Here I collect 10 crystals of space group P4/mmm that contain nitrogen and give their density, minimum optical phonon frequency and formation energy, each calculated with PBEsol using VASP.

```
crystal	density (g/cm³)	min. optical phonon at Γ (cm⁻¹)	formation energy (eV/atom)
AgAu2N	11.3	-30.2	0.7362
InAu2N	9.8	-236.0	0.7317
VMoN2	7.9	-348.0	-0.7034
Ba6SbPN2	5.2	-177.0	-0.7201
YSc2N3	5.0	-128.3	-1.9531
Sr6SbPN2	4.5	40.0	-0.9235
SrCa2AsN	3.8	16.2	-1.0713
Mg6SbPN2	3.5	128.0	-0.7399
CsN3	3.3	94.7	-0.2511
Ca6SbPN2	3.3	91.5	-1.1380
```

The minimum optical phonon frequency ranges from -348.0 cm⁻¹ for VMoN2 to 128.0 cm⁻¹ for Mg6SbPN2. On the whole, the density is lower where the minimum optical phonon frequency is higher, though not in every case. AgAu2N and VMoN2 go against this: with -30.2 cm⁻¹ against -348.0 cm⁻¹, AgAu2N has the higher minimum optical phonon frequency, while its density (11.3 g/cm³) is higher than that of VMoN2 (7.9 g/cm³). For Mg6SbPN2 128.0 cm⁻¹, Ca6SbPN2 91.5 cm⁻¹, Sr6SbPN2 40.0 cm⁻¹, Ba6SbPN2 -177.0 cm⁻¹, where one element is replaced by the next heavier member of its group, the minimum optical phonon frequency goes down every time.

A negative entry in this table of phonon frequencies stands for an imaginary frequency, and such a frequency tells us that the structure, as given, is not stable.